The table below lists the substitution energy, change in volume per atom and distance to the site's neighbours of 12 silver-doped crystals, all calculated with PET-MAD-S 1.6 in UPET.

```
crystal,crystal structure,defect,substitution energy (eV),change in volume (%),mean distance to neighbours (Å)
WN,WC type,"Ag-doped, cell of 36 atoms",0.714,1.59,2.375
HfN,rock salt,"Ag-doped, cell of 54 atoms",4.130,0.67,2.397
CuPd,CsCl type,"Ag-doped, cell of 32 atoms",0.370,0.39,2.609
Li4Zn4AsP3,P-43m,"Ag-doped, cell of 24 atoms",1.132,1.17,2.730
Ir3Mo,P6_3/mmc,"Ag-doped, cell of 24 atoms",2.142,0.69,2.771
W,bcc,"Ag-doped, cell of 32 atoms",2.445,0.18,2.791
Pt7Ir,Cmmm,"Ag-doped, cell of 32 atoms",-0.256,0.75,2.811
BaPd2,cubic Laves,"Ag-doped, cell of 24 atoms",0.557,1.00,2.831
Au,bcc,"Ag-doped, cell of 32 atoms",-0.041,0.02,2.851
MgAl7,R-3m,"Ag-doped, cell of 32 atoms",-0.465,-0.99,2.906
Ti3In,P6_3/mmc,"Ag-doped, cell of 24 atoms",1.522,-1.12,2.910
Cd,hcp,"Ag-doped, cell of 36 atoms",-0.077,-1.23,3.094
```

No crystal here has a distance to the site's neighbours above that of Ag-doped Cd, 3.094 Å, and none falls below that of Ag-doped WN, 2.375 Å. Where the distance to the site's neighbours is larger, the change in volume per atom tends to be smaller. With a distance to the site's neighbours of 2.831 Å, Ag-doped BaPd2 outranks Ag-doped CuPd at 2.609 Å. Its change in volume per atom, however, comes out larger: 1.00 % for Ag-doped BaPd2 against 0.39 % for Ag-doped CuPd. The defects are neutral, and their energies refer to atoms exchanged with the pure elements.